**Exercise: effective hole masses for a set of crystals of space group F-43m**

For this exercise, the effective hole masses of 13 crystals of space group F-43m were calculated with PBE, using CP2K, and collected in the table below. The calculations started from structures that had been relaxed with PBEsol. The mean atomic mass in the table was not a result of the calculations but followed directly from the formula.

| crystal | mean atomic mass (u) | hole mass (mₑ) |
|---|---|---|
| Sc4ZnCdO8 | 34.69 | 0.94 |
| Mg4SiPbO8 | 32.89 | 3.15 |
| Li5SbO | 24.64 | 0.26 |
| MgAl4CdO8 | 26.62 | 1.07 |
| Al2AsP | 39.96 | 0.28 |
| HfTiSnPbO6 | 64.83 | 0.40 |
| MgZnAl4O8 | 23.26 | 1.06 |
| TiAl2Ru | 50.73 | 0.60 |
| Li5PO | 11.67 | 0.30 |
| Li5AsO | 17.95 | 0.20 |
| BaHfTiSnO6 | 57.84 | 0.82 |
| KLaNbBiO6 | 57.59 | 0.33 |
| Zr6SnPbO8F12 | 43.90 | 0.86 |

Of all entries, Mg4SiPbO8 had the largest effective hole mass (3.15 mₑ) and Li5AsO the smallest effective hole mass (0.20 mₑ). Knowing the mean atomic mass of a crystal in this set did not tell us much about its effective hole mass. Along the series Li5PO 0.30 mₑ, Li5AsO 0.20 mₑ, Li5SbO 0.26 mₑ, where one element moved down its group, the effective hole mass showed no steady trend.